Gathered in the table are 9 crystals of space group P4/mmm that contain oxygen, together with their formation energy and net spin moment per atom as calculated with VASP using PBE.

```json
[
  {"crystal": "LaTiTeO2", "formation energy (eV/atom)": -1.847, "net moment per atom (μB)": 0.027},
  {"crystal": "LaCrSO2", "formation energy (eV/atom)": -1.986, "net moment per atom (μB)": 0.595},
  {"crystal": "La3TiAl2O9", "formation energy (eV/atom)": -3.255, "net moment per atom (μB)": 0.050},
  {"crystal": "BaCoCO2", "formation energy (eV/atom)": -0.549, "net moment per atom (μB)": 0.160},
  {"crystal": "CaCoCO2", "formation energy (eV/atom)": -0.636, "net moment per atom (μB)": 0.052},
  {"crystal": "SrRuNO2", "formation energy (eV/atom)": -1.196, "net moment per atom (μB)": 0.129},
  {"crystal": "ZnFeO2", "formation energy (eV/atom)": -0.869, "net moment per atom (μB)": 0.779},
  {"crystal": "SrCoCO2", "formation energy (eV/atom)": -0.650, "net moment per atom (μB)": 0.147},
  {"crystal": "DyBi2BrO4", "formation energy (eV/atom)": -1.953, "net moment per atom (μB)": 0.625}
]
```

- No consistent connection between the formation energy and the net spin moment per atom emerges from these data.
- The largest net spin moment per atom in the set belongs to ZnFeO2 (0.779 μB), and the smallest to LaTiTeO2 (0.027 μB).
- In the sequence CaCoCO2 0.052 μB, SrCoCO2 0.147 μB, BaCoCO2 0.160 μB, which differs only in one element taken from successive rows of a group, the net spin moment per atom increases monotonically.